Results for sheets that contain scandium: ionisation energy, mean nearest-neighbour distance and electron affinity

In the table I have put together the ionisation energy, mean nearest-neighbour distance and electron affinity of 6 sheets that contain scandium. I calculated every value myself in CP2K 2026.2 at the PBE level.

| crystal | ionisation energy (eV) | mean nearest-neighbour distance (Å) | electron affinity (eV) |
|---|---|---|---|
| ScFeCl6 | 7.546 | 2.4183 | 6.56 |
| ScTeCl | 6.964 | 2.4551 | 4.92 |
| Sc2ZnSe4 | 5.506 | 2.5590 | 4.36 |
| MgSc2Se4 | 5.716 | 2.5665 | 4.22 |
| Sc2CdSe4 | 5.538 | 2.5769 | 4.17 |
| NaScI4 | 6.189 | 2.9434 | 4.57 |

I found the largest mean nearest-neighbour distance for NaScI4, at 2.9434 Å, while the smallest belongs to ScFeCl6, at 2.4183 Å. Crystals with a larger electron affinity mostly have a smaller mean nearest-neighbour distance, though this is a tendency and not a strict rule. An example that breaks the pattern is NaScI4 compared with MgSc2Se4. Its electron affinity (4.57 eV) is larger than that of MgSc2Se4 (4.22 eV), and still its mean nearest-neighbour distance (2.9434 Å) is larger than the 2.5665 Å of MgSc2Se4.